Computed band gap and density of crystals of space group I-4m2 that contain selenium

For 6 crystals of space group I-4m2 that contain selenium, r2SCAN calculations in the unnamed code yield the band gap and density shown in the table.

```
crystal     band gap (eV)  density (g/cm³)
RbCa2AsSe           0.673              2.6
ScGeSe2I            1.103              4.4
Zn3Cd2SeS4          1.762              4.7
ZrHfSe4             0.325              6.1
In2AgBiSe2          0.000              6.2
GaGeBiSe4           0.000              6.4
```

In general, where the density is higher, the band gap is smaller. One exception is Zn3Cd2SeS4 compared with RbCa2AsSe. Its density is higher (4.7 g/cm³ against 2.6 g/cm³), while its band gap is larger (1.762 eV against 0.673 eV).